### Computed Poisson's ratio, mean nearest-neighbour distance, minimum optical phonon frequency and Young's modulus of crystals that contain titanium

We calculated the Poisson's ratio, mean nearest-neighbour distance, minimum optical phonon frequency and Young's modulus of 9 crystals that contain titanium with PBEsol. The runs were done in VASP. The table below collects the results.

| crystal | structure | Poisson's ratio | mean nearest-neighbour distance (Å) | min. optical phonon at Γ (cm⁻¹) | Young's modulus (GPa) |
|---|---|---|---|---|---|
| HfTiMo2 | P2/m | 0.3719 | 2.6841 | 102 | 139.2 |
| Ti2VGe6 | C222 | 0.1893 | 2.6137 | 98 | 251.5 |
| TiTaCo6 | P-6m2 | 0.2944 | 2.4395 | 122 | 315.4 |
| Hf2TiN3 | P-3m1 | 0.2403 | 2.1910 | 114 | 444.1 |
| TiTa2C3 | Immm | 0.2118 | 2.1866 | 145 | 551.4 |
| TiNb2N3 | P-6m2 | 0.2365 | 2.1795 | 167 | 496.7 |
| TiMoN2 | Pmm2 | 0.2063 | 2.1305 | 260 | 598.4 |
| CdTiO3 | R-3 | 0.3574 | 1.9501 | 112 | 143.1 |
| TiSi4GeN8 | F-43m | 0.2423 | 1.8871 | 261 | 424.2 |

Crystals with a higher minimum optical phonon frequency tend to have a higher Young's modulus. The trend is not strict. TiSi4GeN8 and TiTa2C3 run against this trend. TiSi4GeN8 has the higher minimum optical phonon frequency (261 cm⁻¹ against 145 cm⁻¹). Yet its Young's modulus is lower (424.2 GPa against 551.4 GPa). The minimum optical phonon frequency reaches its maximum of 261 cm⁻¹ for TiSi4GeN8. Its minimum, 98 cm⁻¹, belongs to Ti2VGe6.